Here we look at 7 point defects in crystals that contain niobium. Their change in volume per atom and distance to the site's neighbours were calculated with PET-OMat-S, using UPET 0.3.1, and are collected in the table.

\begin{tabular}{lrrrr}
\hline
crystal & crystal structure & defect & change in volume (\%) & mean distance to neighbours (Å) \\
\hline
NbO2 & I4\_1/a & Bi-doped, cell of 24 atoms & 4.552 & 2.3005 \\
TaNbC & P3m1 & 25\% Pb & 4.409 & 2.6090 \\
Nb2WMo & P2/m & 25\% Sc & 1.458 & 2.8431 \\
NbGaO4 & C2/m & 16.7\% Zn & 1.014 & 2.1269 \\
LiNbF6 & R-3 & Ta-doped, cell of 32 atoms & 0.107 & 1.9252 \\
NbP & I4\_1md & Ti-doped, cell of 36 atoms & -0.197 & 2.5347 \\
Nb4InC3 & P6\_3/mmc & 25\% Zn & -1.086 & 3.0402 \\
\hline
\end{tabular}

Comparing the change in volume per atom and the distance to the site's neighbours column, we find no clear trend between them. Looking down the distance to the site's neighbours column, the largest value belongs to Nb4InC3 with 25% Zn (3.0402 Å) and the smallest to Ta-doped LiNbF6 (1.9252 Å).